Below are the densities of states near the Fermi level of 9 crystals that contain yttrium. The values are results of BLYP calculations carried out with SIESTA. The geometries were taken from earlier relaxations with PBEsol. The mean atomic mass depends only on the formula and is therefore not a calculated result.

| crystal | structure | DOS within 0.2 eV of the Fermi level (states/eV per atom) | mean atomic mass (u) |
|---|---|---|---|
| YPd2Si2 | I4/mmm | 0.46 | 71.6 |
| Y2PICl2 | Pmmm | 0.26 | 67.8 |
| Y2PBrCl2 | Pmmm | 0.29 | 59.9 |
| YFeAsO | P4/nmm | 0.54 | 58.9 |
| YCo2Si2 | I4/mmm | 0.57 | 52.6 |
| YNi2Si2 | I4/mmm | 0.59 | 52.5 |
| YFe2Si2 | I4/mmm | 0.86 | 51.4 |
| Y2PCl2F | Pmmm | 0.23 | 49.8 |
| BaYMn2O5 | P4/mmm | 0.30 | 46.2 |

The density of states near the Fermi level ranges from 0.23 states/eV per atom for Y2PCl2F to 0.86 states/eV per atom for YFe2Si2. No clear relation between the density of states near the Fermi level and the mean atomic mass can be seen in this table. The 4 crystals that contain silicon have a mean density of states near the Fermi level of 0.62 states/eV per atom. For the others, the mean is 0.32 states/eV per atom.